# Crystals of space group P-3m1: elastic constant C13, longitudinal speed of sound and formation energy

For 8 crystals of space group P-3m1, the elastic constant C13, longitudinal speed of sound and formation energy given here were computed with PET-OMat-S, using UPET 0.3.1.

| crystal | C13 (GPa) | longitudinal speed of sound (km/s) | formation energy (eV/atom) |
|---|---|---|---|
| HfPdTe4 | 12.1 | 2.31 | -0.55 |
| La2TeS2 | 34.3 | 4.00 | -2.05 |
| MnCoTe2 | 40.6 | 3.42 | -0.10 |
| AuRhSn2 | 57.9 | 3.62 | -0.35 |
| NbMnSb2 | 74.4 | 4.46 | -0.04 |
| Co2CuAuSn2 | 84.3 | 3.86 | 0.07 |
| CoIr2Ru3 | 123.9 | 5.85 | 0.08 |
| PtRu4 | 166.6 | 5.52 | 0.00 |

- At 0.08 eV/atom, the formation energy of CoIr2Ru3 is the highest listed, whereas that of La2TeS2, at -2.05 eV/atom, is the lowest.
- Sorting the table by formation energy shows the elastic constant C13 changing in the same direction in most cases, if not in all.
- Among the crystals that break the pattern are HfPdTe4 and La2TeS2, where a higher formation energy for HfPdTe4 (-0.55 eV/atom against -2.05 eV/atom) goes with a lower elastic constant C13 (12.1 GPa against 34.3 GPa).
- Taking only the 3 crystals that contain tellurium, the formation energy averages -0.90 eV/atom, whereas the others average -0.05 eV/atom.